For 9 crystals of two elements I ran PBE calculations in GPAW to get the minimum direct gaps. The values are in the table. The crystal structures had been relaxed with PBEsol before these calculations. I took the mean atomic mass from the formula, not from the calculations.

```json
[
  {"crystal": "KCl", "structure": "rock salt", "minimum direct gap (eV)": 5.169, "mean atomic mass (u)": 37},
  {"crystal": "RuO2", "structure": "fluorite", "minimum direct gap (eV)": 1.085, "mean atomic mass (u)": 44},
  {"crystal": "ZnS", "structure": "NiAs type", "minimum direct gap (eV)": 1.846, "mean atomic mass (u)": 49},
  {"crystal": "Si3Ge5", "structure": "Pmm2", "minimum direct gap (eV)": 0.617, "mean atomic mass (u)": 56},
  {"crystal": "WO3", "structure": "P4/ncc", "minimum direct gap (eV)": 1.053, "mean atomic mass (u)": 58},
  {"crystal": "CaSe", "structure": "rock salt", "minimum direct gap (eV)": 2.968, "mean atomic mass (u)": 60},
  {"crystal": "Rb2S", "structure": "Pnma", "minimum direct gap (eV)": 1.929, "mean atomic mass (u)": 68},
  {"crystal": "HfO2", "structure": "P4_2/mnm", "minimum direct gap (eV)": 4.018, "mean atomic mass (u)": 70},
  {"crystal": "K2Te3", "structure": "Pnma", "minimum direct gap (eV)": 0.812, "mean atomic mass (u)": 92}
]
```

The minimum direct gap does not follow the mean atomic mass in any obvious way here. Of all rows, KCl shows the largest minimum direct gap, at 5.169 eV. The smallest minimum direct gap belongs to Si3Ge5, at 0.617 eV.